**Table of mean nearest-neighbour distance, electron affinity and ionisation energy for films with (010) faces**

The table lists 11 films with (010) faces together with their mean nearest-neighbour distance, electron affinity and ionisation energy. All values were calculated with LDA in VASP 6.6.1.

| crystal | crystal structure | film | mean nearest-neighbour distance (Å) | electron affinity (eV) | ionisation energy (eV) |
|---|---|---|---|---|---|
| SrLiSb(010) | Pnma | 7.1 Å | 2.8536 | 2.43 | 3.52 |
| LaYO3(010) | P2_1/m | 7.5 Å | 2.2020 | 1.60 | 4.52 |
| Li2TaNbN4(010) | C2/m | 7.6 Å | 2.0118 | 4.13 | 4.62 |
| Ge2Sb2Se5(010) | Cm | 8.4 Å | 2.5972 | 4.73 | 4.79 |
| Al3Sb2As(010) | Imm2 | 12.7 Å | 2.5159 | 4.50 | 5.09 |
| Al3GaSbAs3(010) | Cm | 4.1 Å | 2.4119 | 3.98 | 5.57 |
| CsPbBr3(010) | Pnma | 6.7 Å | 2.9549 | 2.72 | 5.96 |
| MgZn2S3(010) | Cc | 17.2 Å | 2.2970 | 3.65 | 6.21 |
| SnSiO4(010) | Cmmm | 9.6 Å | 1.8362 | 5.86 | 7.28 |
| NbAlO4(010) | Cmmm | 12.9 Å | 1.8917 | 5.82 | 7.35 |
| HfSiO4(010) | Cmmm | 12.9 Å | 1.8343 | 6.05 | 7.55 |

The electron affinity ranges from 1.60 eV for LaYO3(010) to 6.05 eV for HfSiO4(010). So HfSiO4(010) has the largest value, and LaYO3(010) has the smallest. The electron affinity and the ionisation energy go roughly hand in hand here. A larger electron affinity generally comes with a higher ionisation energy. An example against the trend is Ge2Sb2Se5(010) compared with MgZn2S3(010). With 4.73 eV against 3.65 eV, Ge2Sb2Se5(010) has the larger electron affinity. Its ionisation energy, however, is lower: 4.79 eV against 6.21 eV. We find the same kind of exception for Li2TaNbN4(010) and CsPbBr3(010). Here Li2TaNbN4(010) has the larger electron affinity, 4.13 eV compared with 2.72 eV. Its ionisation energy should then follow the tendency. Instead, the ionisation energy of Li2TaNbN4(010) is lower, at 4.62 eV compared with 5.96 eV for CsPbBr3(010).